Point defects in crystals that contain silicon compared by defect formation energy, density of states near the Fermi level and outward shift of the neighbours

We calculated the defect formation energy, density of states near the Fermi level and outward shift of the neighbours of 16 point defects in crystals that contain silicon with r2SCAN, using VASP, and list them in the table.

| crystal | crystal structure | defect | defect formation energy (eV) | DOS within 0.4 eV of the Fermi level (states/eV per atom) | mean outward shift of neighbours (Å) |
|---|---|---|---|---|---|
| W2MoSi6 | Fmmm | Si-on-W antisite, cell of 27 atoms | 5.1 | 0.21 | 0.030 |
| TaSi4C5 | P3m1 | C-on-Si antisite (site 3 of 4), cell of 40 atoms | 4.3 | 0.17 | -0.205 |
| W3MoSi8 | P2/m | W-on-Si antisite (site 3 of 4), cell of 24 atoms | 4.0 | 0.31 | 0.023 |
| TiNbMoSi6 | P2 | Mo vacancy, cell of 35 atoms | 3.8 | 0.30 | -0.048 |
| WMoSi4 | P2_1/m | W vacancy, cell of 23 atoms | 3.5 | 0.09 | -0.052 |
| NbSiC2 | P6_3mc | Nb vacancy, cell of 31 atoms | 3.3 | 0.29 | 0.113 |
| TaWMoSi6 | Cm | W-on-Si antisite (next to 2 Mo, 5 Si and 3 Ta), cell of 27 atoms | 3.0 | 0.21 | 0.023 |
| CoNiSi4 | P4/mmm | Ni vacancy, cell of 23 atoms | 2.9 | 0.22 | -0.052 |
| Ti3IrSi4 | Pm | Si-on-Ir antisite, cell of 32 atoms | 2.7 | 0.50 | 0.000 |
| TaSiC2 | R3m | C vacancy (next to 3 Si and 1 Ta), cell of 27 atoms | 1.8 | 0.33 | -0.080 |
| Si3C | P-4m2 | C vacancy, cell of 31 atoms | 1.7 | 0.20 | -0.092 |
| SrAlSi | P-6m2 | Al-on-Si antisite, cell of 24 atoms | 0.6 | 0.35 | 0.025 |
| WSiC2 | R3m | C vacancy (4-fold site), cell of 27 atoms | 0.2 | 0.37 | 0.021 |
| SiGe2C | P-4m2 | Ge-on-Si antisite, cell of 32 atoms | 0.1 | 0.06 | 0.030 |
| Si4Ge2SnC3 | P3m1 | Si-on-Ge antisite (3-fold site), cell of 30 atoms | -0.2 | 0.11 | -0.025 |
| Si4GeC3 | Pm | Si-on-Ge antisite, cell of 32 atoms | -0.3 | 0.09 | -0.024 |

Sorting the crystals by outward shift of the neighbours leaves their density of states near the Fermi level without any recognisable pattern. Of the crystals in the table, the Nb vacancy in NbSiC2 has the largest outward shift of the neighbours, at 0.113 Å, while the C-on-Si antisite in TaSi4C5 has the smallest, at -0.205 Å. Here the defects carry no charge, and the energies refer to exchanging atoms with the pure elements.